The table holds 6 crystals of space group F-43m. It lists their net spin moment per atom and band gap. SIESTA 5.4.2 was used to compute these with RPBE. The geometry of each crystal was first relaxed with PBEsol. The mean atomic mass is a property of the formula. The calculations do not produce it.

```json
[
  {"crystal": "MnAlFeAu", "net moment per atom (μB)": 1.24, "mean atomic mass (u)": 84, "band gap (eV)": 0.0},
  {"crystal": "MnAlFeCo", "net moment per atom (μB)": 0.75, "mean atomic mass (u)": 49, "band gap (eV)": 0.0},
  {"crystal": "MnAlFeNi", "net moment per atom (μB)": 1.00, "mean atomic mass (u)": 49, "band gap (eV)": 0.0},
  {"crystal": "TiNi4SnO8", "net moment per atom (μB)": 0.57, "mean atomic mass (u)": 38, "band gap (eV)": 0.6},
  {"crystal": "TiNi4GeO8", "net moment per atom (μB)": 0.57, "mean atomic mass (u)": 35, "band gap (eV)": 0.8},
  {"crystal": "TiNi4SiO8", "net moment per atom (μB)": 0.57, "mean atomic mass (u)": 31, "band gap (eV)": 1.0}
]
```

Crystals with a larger band gap mostly have a lower mean atomic mass. This is a tendency, not a strict rule. The series TiNi4SiO8 1.0 eV, TiNi4GeO8 0.8 eV, TiNi4SnO8 0.6 eV replaces one element by the next in its group. Each step lowers the band gap.